This table holds calculated volume per atom and density for 8 crystals of two elements. The method was PBE, run in VASP. The mean atomic mass is not a calculated result. It follows directly from the formula.

```
crystal    structure  mean atomic mass (u)  volume per atom (Å³)  density (g/cm³)
RhB2     cubic Laves                 41.51                   8.5             8.08
SiB        rock salt                 19.45                  10.1             3.20
Al3C2           R-3m                 20.99                  11.5             3.04
AlO           P4/nmm                 21.49                  13.0             2.75
B3As4          P-43m                 47.45                  15.6             5.04
WSi        rock salt                105.96                  15.9            11.08
Ti2Al         P6/mmm                 40.91                  16.3             4.17
MgO           P4_132                 20.15                  19.6             1.71
```

Crystals with a higher mean atomic mass tend to have a higher density as well. The rule is not strict. AlO and SiB break the pattern. With 21.49 u against 19.45 u, AlO has the higher mean atomic mass. Its density of 2.75 g/cm³ is lower than the 3.20 g/cm³ of SiB.

The atoms of AlO are heavier than those of SiB. Even so, AlO is less dense. Its volume per atom is 13.0 Å³, compared with 10.1 Å³. Since density is mean atomic mass over volume per atom, the larger volume explains it fully. The highest density belongs to WSi, with 11.08 g/cm³. The lowest density belongs to MgO, with 1.71 g/cm³.